Below are effective electron mass and band gap of 16 crystals of four elements. None of the values is measured. They were computed in VASP 6.6.1 with optB86b-vdW. All crystal structures come from an earlier relaxation with PBEsol. The mean atomic mass is not a calculated result. It follows from the formula.

<table>
<tr><th>crystal</th><th>mean atomic mass (u)</th><th>electron mass (mₑ)</th><th>band gap (eV)</th></tr>
<tr><td>Sr2ZrSnO6 (C2/m)</td><td>48.12</td><td>0.51</td><td>4.02</td></tr>
<tr><td>Si4GeSnO12 (C222)</td><td>27.54</td><td>0.80</td><td>3.62</td></tr>
<tr><td>K3NaTe2O6 (P-3)</td><td>40.96</td><td>1.19</td><td>3.57</td></tr>
<tr><td>HfSi4GeN8 (Pm)</td><td>33.97</td><td>0.95</td><td>2.91</td></tr>
<tr><td>ZrHf2Pb3O9 (Amm2)</td><td>80.92</td><td>0.34</td><td>2.70</td></tr>
<tr><td>Al2GaInO6 (Pm)</td><td>33.45</td><td>0.31</td><td>2.57</td></tr>
<tr><td>Sr2ZrGeO6 (Amm2)</td><td>43.51</td><td>0.36</td><td>2.45</td></tr>
<tr><td>TiSnPb2O6 (Amm2)</td><td>67.70</td><td>0.36</td><td>2.30</td></tr>
<tr><td>BaCaTi2O6 (R3m)</td><td>36.91</td><td>0.99</td><td>2.30</td></tr>
<tr><td>Mg2SiSnN4 (Pc)</td><td>31.43</td><td>0.27</td><td>2.29</td></tr>
<tr><td>AlGaCu2O4 (P-3m1)</td><td>35.97</td><td>0.55</td><td>1.47</td></tr>
<tr><td>AlGa4InN6 (Cm)</td><td>42.06</td><td>0.17</td><td>1.45</td></tr>
<tr><td>Mg3Cd4Te6Se (Cm)</td><td>97.65</td><td>0.12</td><td>1.24</td></tr>
<tr><td>AlGa2In3P6 (P31m)</td><td>58.06</td><td>0.13</td><td>1.00</td></tr>
<tr><td>KLuCdH6 (P3m1)</td><td>36.95</td><td>0.39</td><td>0.89</td></tr>
<tr><td>Zn2Cd2Te3Se (C2)</td><td>102.17</td><td>0.07</td><td>0.78</td></tr>
</table>

At the top of the effective electron mass range is K3NaTe2O6, with 1.19 mₑ. At the bottom is Zn2Cd2Te3Se, with 0.07 mₑ. Sorting by band gap roughly sorts by effective electron mass too. The crystals with a larger band gap mostly show a larger effective electron mass. Compare ZrHf2Pb3O9 with AlGaCu2O4. The band gap of ZrHf2Pb3O9 is larger, at 2.70 eV against 1.47 eV. The effective electron mass of ZrHf2Pb3O9 is smaller, at 0.34 mₑ against 0.55 mₑ. This breaks the trend.